**Calculated Young's modulus, minimum optical phonon frequency and elastic constant C11 of crystals that contain oxygen**

Each row of the table is one of 14 crystals that contain oxygen, and the columns give its Young's modulus, minimum optical phonon frequency and elastic constant C11. The numbers were calculated in UPET with PET-OMat-S.

```
crystal            structure  Young's modulus (GPa)  min. optical phonon at Γ (cm⁻¹)  C11 (GPa)
Sc2AlFeO6                 R3                  224.4                           196.25     325.91
Sc2AlGaO6                 R3                  224.8                           185.85     330.77
ZnCdO2                   R3m                   77.5                            66.04     140.77
Ag6MoSiO8                 R3                   31.8                            43.90      54.63
NbGaCu4O8              I-4m2                   86.7                            89.13     248.63
HfZnO3                   R-3                   82.5                            99.15     284.44
SrSnBi2O6              Fm-3m                  128.4                          -417.17     225.21
Cr3PO7                   R3m                   93.3                          -191.88     168.34
ScAl2FeO6              P-3m1                  261.1                           120.32     317.86
SrSnO3      cubic perovskite                  216.0                            56.05     273.92
Ba2VBiO6              P4/mmm                  172.9                          -280.01     227.61
WMoO6                 P6/mmm                  260.6                          -295.03     345.55
MgCd3Co2O6              P31m                   73.4                            75.33     132.93
KBO2                   Fd-3m                  242.8                          -132.78     241.72
```

As a rule, the Young's modulus is higher where the elastic constant C11 is higher. This is a tendency, not a strict law. HfZnO3 and Ba2VBiO6 are an example where the tendency fails: the elastic constant C11 of HfZnO3 is higher (284.44 GPa against 227.61 GPa), and still its Young's modulus, 82.5 GPa, is lower than the 172.9 GPa found for Ba2VBiO6. The 3 crystals that contain aluminium have a mean Young's modulus of 236.8 GPa. The others have a mean of 133.3 GPa. Of the crystals listed, ScAl2FeO6 has the highest Young's modulus (261.1 GPa) and Ag6MoSiO8 the lowest (31.8 GPa).

When a frequency in the phonon table is negative, read it as imaginary. This indicates that the crystal is not stable in the structure we computed.